The table below lists the linear thermal expansion coefficient at 300 K, refractive index and entropy at 298 K of 6 crystals of space group Imm2, calculated with PBEsol in VASP.

```
crystal,linear thermal expansion at 300 K (×10⁻⁶/K),long-wavelength refractive index,entropy at 298 K (J/(K·mol of atoms))
MgCd2S3,3.7,2.3,33
AlGaInP3,3.6,3.2,27
Al2InP3,3.4,3.0,25
Al3AsP2,3.2,3.0,23
Mg4H3F5,9.4,1.6,16
Mg4H5F3,8.2,1.7,14
```

The lowest refractive index belongs to Mg4H3F5, at 1.6. The highest belongs to AlGaInP3, at 3.2. As a rule, a higher refractive index goes with a smaller linear thermal expansion coefficient at 300 K in this table, with some exceptions. This does not hold for AlGaInP3 and Al3AsP2. Although AlGaInP3 has a higher refractive index, 3.2 against 3.0, its linear thermal expansion coefficient at 300 K of 3.6 ×10⁻⁶/K is larger than the 3.2 ×10⁻⁶/K of Al3AsP2. Taking the 3 crystals that contain phosphorus on their own, their refractive index averages 3.1, against 1.9 for the rest.